# Crystals that contain copper compared by Young's modulus, bulk modulus and volume per atom

We ran MACE-MPA-0 calculations in MACE 0.3.16 for 10 crystals that contain copper, and the table gives their Young's modulus, bulk modulus and volume per atom.

\begin{tabular}{lrrrr}
\hline
crystal & structure & Young's modulus (GPa) & bulk modulus (GPa) & volume per atom (Å³) \\
\hline
Co3Ni3Cu2 & P4mm & 226.0 & 182 & 11.203 \\
NbFeCo3Cu3 & P-4m2 & 180.5 & 175 & 12.166 \\
TaNbCu2O6 & R-3 & 175.3 & 199 & 11.474 \\
TaGaNi3Cu3 & Pmmm & 150.2 & 155 & 12.515 \\
CoCu3 & Cu3Au type & 149.6 & 141 & 11.716 \\
Al8Ni6CuAg & Cmmm & 139.2 & 153 & 12.655 \\
Sc4Al3Cu & Im-3m & 129.3 & 81 & 18.921 \\
Co3CuTe4 & P2/m & 88.0 & 86 & 18.694 \\
LiCuH2 & R-3m & 45.9 & 27 & 9.355 \\
InCu3Ag2Sn2 & Pm & 30.6 & 60 & 18.768 \\
\hline
\end{tabular}

- Co3Ni3Cu2 tops the table in Young's modulus with 226.0 GPa, while InCu3Ag2Sn2 comes last with 30.6 GPa.
- In most pairs, the crystal with the higher bulk modulus also has the higher Young's modulus.
- TaNbCu2O6 and Co3Ni3Cu2 go against this. The bulk modulus is 199 GPa for TaNbCu2O6 and 182 GPa for Co3Ni3Cu2, while the Young's modulus is 175.3 GPa for TaNbCu2O6 and 226.0 GPa for Co3Ni3Cu2, so TaNbCu2O6 has the lower Young's modulus despite its higher bulk modulus.